# A look at crystals with the wurtzite structure through their band gaps

None of the numbers in this table were measured. They are the band gaps of 7 crystals with the wurtzite structure, computed with revPBE in PySCF. These calculations start from structures that had already been relaxed, using PBE rather than the method applied here. Only the mean atomic mass does not come from the calculations, since it is determined by the formula.

| crystal | band gap (eV) | mean atomic mass (u) |
|---|---|---|
| BN | 5.4 | 12.41 |
| AlN | 4.2 | 20.49 |
| GaN | 1.8 | 41.87 |
| GaP | 1.3 | 50.35 |
| GaAs | 0.2 | 72.32 |
| GaSb | 0.0 | 95.74 |
| CdTe | 0.7 | 120.00 |

No crystal here exceeds BN in band gap, which reaches 5.4 eV, and none falls below GaSb, at 0.0 eV. There is a general tendency in the table for a higher mean atomic mass to go along with a smaller band gap. The tendency does not hold everywhere. Compared with GaAs, CdTe has a higher mean atomic mass (120.00 u against 72.32 u) but a larger band gap (0.7 eV against 0.2 eV). Of the crystals in the table, 3 contain nitrogen. Their mean band gap is 3.8 eV, against 0.6 eV for the others.